Elastic constant C13 and mean nearest-neighbour distance calculated for crystals of space group P3m1 that contain nitrogen

For each of 8 crystals of space group P3m1 that contain nitrogen, the following table gives the elastic constant C13 and mean nearest-neighbour distance as calculated with MACE-MPA-0 in MACE. Some of these crystals exist only on paper, and calculations of this kind cannot show whether all of them can be made.

```
crystal      C13 (GPa)  mean nearest-neighbour distance (Å)
InB2PN2          63.93                                1.659
Al2B4PN5         70.05                                1.669
Al5InPN5        101.38                                1.936
Al2GaP2N         66.51                                2.142
Ti4WMo3C4N4     198.23                                2.156
Ti2SnCN2        110.37                                2.188
HfNbN           128.96                                2.213
Hf5NbC3N3       155.21                                2.270
```

There is a general tendency for the elastic constant C13 to be higher where the mean nearest-neighbour distance is larger. This does not hold for HfNbN compared with Ti4WMo3C4N4. With a larger mean nearest-neighbour distance, 2.213 Å versus 2.156 Å, HfNbN nonetheless has a lower elastic constant C13, 128.96 GPa versus 198.23 GPa. The smallest mean nearest-neighbour distance is found for InB2PN2 (1.659 Å), the largest mean nearest-neighbour distance for Hf5NbC3N3 (2.270 Å). For Al2GaP2N and Ti4WMo3C4N4, the mean nearest-neighbour distance is nearly identical (2.142 Å and 2.156 Å), whereas the elastic constant C13 differs markedly (66.51 GPa and 198.23 GPa).